We calculate the ionisation energy and minimum direct gap of 15 films with (11-20) faces with revPBE in SIESTA, and the table below gives the results. Before these calculations, PBE relaxes all crystal structures.

| crystal | crystal structure | film | ionisation energy (eV) | minimum direct gap (eV) |
|---|---|---|---|---|
| Si2GeC(11-20) | R3m | 3.5 Å | 4.6 | 0.894 |
| ScAlMgO4(11-20) | R3m | 8.2 Å | 5.4 | 3.836 |
| Al4SbAsP2(11-20) | R3m | 4.1 Å | 5.4 | 1.988 |
| SiGe3(11-20) | P3m1 | 8.0 Å, H-capped | 4.7 | 1.783 |
| LiAlO2(11-20) | R-3m | 5.7 Å | 5.9 | 3.631 |
| B2PN(11-20) | R3m | 8.7 Å | 4.8 | 1.064 |
| Al3GaPN3(11-20) | P3m1 | 5.0 Å | 5.0 | 1.463 |
| Al4InSb5(11-20) | R3m | 4.5 Å | 4.8 | 1.568 |
| BaCd2BiSb(11-20) | P3m1 | 7.4 Å | 3.3 | 0.451 |
| LaLuO3(11-20) | P3m1 | 3.8 Å | 4.1 | 3.481 |
| BaCaGa4P4(11-20) | P-3m1 | 7.9 Å | 2.9 | 0.637 |
| YScInN3(11-20) | P3m1 | 6.7 Å | 3.4 | 0.984 |
| Sc2SeC(11-20) | R-3m | 7.0 Å | 3.7 | 0.993 |
| AlGaIn2Sb4(11-20) | R3m | 4.6 Å | 4.7 | 1.474 |
| AlGa2Sb2As(11-20) | P3m1 | 4.3 Å | 4.9 | 1.618 |

We see minimum direct gap and ionisation energy move together in most rows: a crystal with a larger minimum direct gap usually has a higher ionisation energy. The tendency does not hold for LaLuO3(11-20) and Al3GaPN3(11-20). Although LaLuO3(11-20) has the larger minimum direct gap of the two, 3.481 eV against 1.463 eV, its ionisation energy of 4.1 eV is lower than the 5.0 eV of Al3GaPN3(11-20). We split the table into the 7 crystals that contain aluminium and the others. The mean ionisation energy is 5.2 eV for the first group and 3.9 eV for the second.